# Calculated mean nearest-neighbour distance and Fermi velocity of crystals of space group P-3m1

Using LDA calculations run in GPAW 26.7.0, the mean nearest-neighbour distance and Fermi velocity were determined for 8 crystals of space group P-3m1. The results are shown below.

<table>
<tr><th>crystal</th><th>mean nearest-neighbour distance (Å)</th><th>mean Fermi velocity (×10⁵ m/s)</th></tr>
<tr><td>HfMoN2</td><td>2.187</td><td>3.89</td></tr>
<tr><td>AgAuSn2</td><td>2.774</td><td>10.87</td></tr>
<tr><td>NiMo2</td><td>2.605</td><td>3.81</td></tr>
<tr><td>Al2Ni</td><td>2.426</td><td>6.46</td></tr>
<tr><td>TiMoC2</td><td>2.174</td><td>3.05</td></tr>
<tr><td>TiMoN2</td><td>2.114</td><td>3.73</td></tr>
<tr><td>ZrMoN2</td><td>2.186</td><td>3.67</td></tr>
<tr><td>ZnPtSn2</td><td>2.632</td><td>9.66</td></tr>
</table>

Sorting the crystals by mean nearest-neighbour distance reveals a general tendency for the Fermi velocity to be higher where the mean nearest-neighbour distance is larger. A counterexample is provided by NiMo2, whose mean nearest-neighbour distance of 2.605 Å is larger than the 2.187 Å of HfMoN2, while its Fermi velocity of 3.81 ×10⁵ m/s is lower than that of HfMoN2, which is 3.89 ×10⁵ m/s.